The table lists minimum direct gaps for 13 crystals that contain cadmium, calculated with HSE06 in PySCF 2.15.1. The crystal structures used here had been relaxed with PBE. The mass column is derived from the formula alone.

```
crystal                     mean atomic mass (u)  minimum direct gap (eV)
Cd2SeS (P3m1)                                 84                      1.3
Cd2PbSeS2 (P3m1)                              96                      2.0
CdPbTeSe (R3m)                               132                      1.2
Cd2TeSe (P3m1)                               108                      0.7
HgCdSe2 (P3m1)                               118                      0.2
Cd4Te2SeS (Pm)                               102                      0.7
CdS (zinc blende)                             72                      1.7
ZnCdSe2 (Pmc2_1)                              84                      1.5
CdHgSeS (P3m1)                               106                      0.4
HgCdTe2 (Pmn2_1)                             142                      0.4
RbCdCl3 (cubic perovskite)                    61                      3.4
BaCd2P2 (P-3m1)                               85                      1.2
Cd2TeSe (P-4m2)                              108                      1.0
```

RbCdCl3 has the largest minimum direct gap, 3.4 eV. HgCdSe2 has the smallest, 0.2 eV. Mean atomic mass and minimum direct gap tend to move in opposite directions: where mean atomic mass is higher, minimum direct gap is usually smaller. CdPbTeSe and CdHgSeS go against this tendency. CdPbTeSe has the higher mean atomic mass (132 u against 106 u), yet its minimum direct gap is larger: 1.2 eV against 0.4 eV. Likewise, Cd2PbSeS2 does not follow the tendency when set against Cd2SeS. Its mean atomic mass is higher (96 u compared with 84 u), and still its minimum direct gap is larger (2.0 eV compared with 1.3 eV). Calculations of this kind leave open whether each crystal can be made. Some of them exist only on paper.